Calculations with WC in Elk 10.4.9 were made for 6 crystals that contain barium, and the minimum direct gap and effective electron mass obtained from them are listed below. Before these calculations, the structures had been relaxed with a different method, PBEsol.

```
crystal                    minimum direct gap (eV)  electron mass (mₑ)
BaLiBi (P-6m2)                               0.331               0.066
BaLiSb (P-6m2)                               0.587               0.138
BaSe (rock salt)                             2.054               0.396
KBaF3 (cubic perovskite)                     4.496               0.470
BaSrF4 (P4/nmm)                              6.942               0.509
BaNaF3 (cubic perovskite)                    6.125               0.656
```

The values of the effective electron mass spanned the range between BaLiBi, with 0.066 mₑ, and BaNaF3, with 0.656 mₑ. Crystals with a larger minimum direct gap tended to have a larger effective electron mass as well. This did not hold for BaSrF4 and BaNaF3. The minimum direct gap of BaSrF4 was larger (6.942 eV against 6.125 eV), while its effective electron mass was smaller (0.509 mₑ against 0.656 mₑ).